We calculated the maximum shift of a host atom, outward shift of the neighbours and density of states near the Fermi level of 12 point defects in crystals that contain gallium with PBEsol. The runs were done in GPAW 26.7.0. The table below collects the results.

```
crystal,crystal structure,defect,max. shift of a host atom (Å),mean outward shift of neighbours (Å),DOS within 0.4 eV of the Fermi level (states/eV per atom)
CaGaGe,P6_3/mmc,"Ge vacancy, cell of 35 atoms",0.4,-0.317,0.3
Ga3InC3,P-6m2,"Ga-on-In antisite, cell of 28 atoms",0.2,-0.154,0.2
Nb3Ga2,P4/mbm,"Nb vacancy (4-fold site), cell of 29 atoms",0.1,-0.133,0.5
Hf5Ga3,P6_3/mcm,"Hf vacancy (8-fold site), cell of 31 atoms",0.2,-0.085,0.8
NbVGa6,C2/m,"Ga vacancy (next to 8 Ga, 2 Nb and 2 V), cell of 23 atoms",0.1,-0.052,0.4
YGa2,P6/mmm,"Y vacancy, cell of 23 atoms",0.4,-0.049,0.5
Hf6Ga2Fe,P-62m,"Ga vacancy, cell of 26 atoms",0.2,-0.030,1.1
MnGa2Co,I4/mmm,"Ga-on-Mn antisite, cell of 32 atoms",0.1,0.019,0.6
GaInAu,half-Heusler,"Ga-on-Au antisite, cell of 24 atoms",0.1,0.032,0.3
Al2GaAs3,C2/m,"As-on-Al antisite, cell of 30 atoms",0.1,0.043,0.4
SrGa2,P6/mmm,"Ga vacancy, cell of 23 atoms",0.0,0.045,0.5
GaTe,rock salt,"Te vacancy, cell of 31 atoms",0.1,0.088,0.4
```

Crystals with a larger outward shift of the neighbours tend to have a smaller maximum shift of a host atom. The trend is not strict. Compare the Ga vacancy in Hf6Ga2Fe with the Nb vacancy in Nb3Ga2. The outward shift of the neighbours is larger for the Ga vacancy in Hf6Ga2Fe (-0.030 Å against -0.133 Å). The maximum shift of a host atom is larger for the Ga vacancy in Hf6Ga2Fe (0.2 Å against 0.1 Å). Among these crystals, the outward shift of the neighbours is largest for the Te vacancy in GaTe (0.088 Å). It is smallest for the Ge vacancy in CaGaGe (-0.317 Å).